## Results for point defects in crystals that contain aluminium: defect formation energy, maximum shift of a host atom and maximum atomic spin moment

The defect formation energy, maximum shift of a host atom and maximum atomic spin moment shown here for 18 point defects in crystals that contain aluminium come from PBEsol calculations run in the unnamed code.

\begin{tabular}{lrrrrr}
\hline
crystal & crystal structure & defect & defect formation energy (eV) & max. shift of a host atom (Å) & max. spin moment of an atom (μB) \\
\hline
AlGaPN & R3m & P vacancy, cell of 27 atoms & 1.36 & 0.343 & 0.08 \\
AlGaO3 & Cm & Ga vacancy (6-fold site), cell of 29 atoms & 9.61 & 0.400 & 0.42 \\
Sc2AlGaO6 & Cm & Sc vacancy (6-fold site), cell of 29 atoms & 11.84 & 0.408 & 0.44 \\
AlN & wurtzite & Al interstitial, +1\% biaxial strain in the (0001) plane, cell of 37 atoms & 9.64 & 1.415 & 0.03 \\
AlGa3O6 & R3 & Ga vacancy (site 2 of 3), cell of 39 atoms & 9.25 & 0.284 & 0.39 \\
AlGa3SbAs2P & Cm & P interstitial, cell of 33 atoms & 2.35 & 0.676 & 0.18 \\
ZnAl3GaCdO8 & R3m & F interstitial, cell of 29 atoms & 1.43 & 1.085 & 0.48 \\
AlFe3 & Cu3Au type & Fe vacancy, cell of 31 atoms & 1.92 & 0.065 & 2.35 \\
Al2O3 & R-3c & Al vacancy, cell of 39 atoms & 4.47 & 0.208 & 0.36 \\
ThCr4Al8 & I4/mmm & Th-on-Al antisite (12-fold site), cell of 26 atoms & 2.02 & 0.244 & 0.00 \\
Al4GaInN6 & Cm & Ga interstitial, cell of 25 atoms & 7.88 & 1.176 & 0.13 \\
ScAl3Ga2N6 & Cm & Al vacancy (site 1 of 3), cell of 35 atoms & 9.53 & 0.232 & 0.52 \\
AlCo & C2/m & Al-on-Co antisite, cell of 36 atoms & -0.30 & 0.148 & 0.39 \\
MnAlFe2 & Heusler & Fe-on-Mn antisite, cell of 32 atoms & 0.35 & 0.011 & 2.30 \\
Al5As2P3 & I-4m2 & Al-on-P antisite (site 1 of 2), cell of 50 atoms & 4.29 & 0.213 & 0.24 \\
AlNi7 & Fm-3m & Ni vacancy (next to 12 Ni), cell of 31 atoms & 1.78 & 0.020 & 0.60 \\
NbAlCo2 & Heusler & Al-on-Nb antisite, cell of 32 atoms & -0.40 & 0.018 & 0.98 \\
AlCoNiCu & I-4m2 & Co-on-Al antisite, cell of 32 atoms & 1.22 & 0.062 & 1.55 \\
\hline
\end{tabular}

Maximum atomic spin moment ranges from 0.00 μB for the Th-on-Al antisite in ThCr4Al8 to 2.35 μB for the Fe vacancy in AlFe3. In most cases, the crystals whose maximum shift of a host atom is larger have a smaller maximum atomic spin moment. One exception is the F interstitial in ZnAl3GaCdO8: its maximum shift of a host atom is larger than that of the Th-on-Al antisite in ThCr4Al8 (1.085 Å against 0.244 Å), yet its maximum atomic spin moment is larger (0.48 μB against 0.00 μB). Neutral defects are assumed throughout, and the energies are for exchange of atoms with the pure elements.